Minimum direct gap and mean nearest-neighbour distance for a set of crystals that contain cadmium

Listed are 8 crystals that contain cadmium and their minimum direct gap and mean nearest-neighbour distance. The calculations used vdW-DF3-opt2 and were carried out in Quantum ESPRESSO. The mean atomic mass is not a calculated result. It follows from the chemical formula.

| crystal | mean atomic mass (u) | minimum direct gap (eV) | mean nearest-neighbour distance (Å) |
|---|---|---|---|
| CdH6C2 (P2_1/c) | 15.8 | 3.766 | 1.2202 |
| Zn2CdSe3 (Imm2) | 80.0 | 0.717 | 2.4876 |
| Zn2CdS3 (Imm2) | 56.6 | 1.456 | 2.3639 |
| Cd2SiO4 (I4/mmm) | 45.3 | 1.930 | 1.9338 |
| CdAg2SiTe4 (I-42m) | 108.3 | 0.159 | 2.6444 |
| CdTe (wurtzite) | 120.0 | 0.537 | 2.8410 |
| Mg4ZnCdO6 (P-3m1) | 30.9 | 2.184 | 2.1395 |
| Li2CdSnS4 (I-42m) | 46.7 | 1.743 | 2.4200 |

The mean nearest-neighbour distance is largest for CdTe, at 2.8410 Å, and smallest for CdH6C2, at 1.2202 Å. As a rule here, the mean nearest-neighbour distance is larger in crystals whose mean atomic mass is higher. Zn2CdS3 and Li2CdSnS4 go against this. Although Zn2CdS3 has the higher mean atomic mass of the two (56.6 u and 46.7 u), its mean nearest-neighbour distance of 2.3639 Å is smaller than the 2.4200 Å of Li2CdSnS4.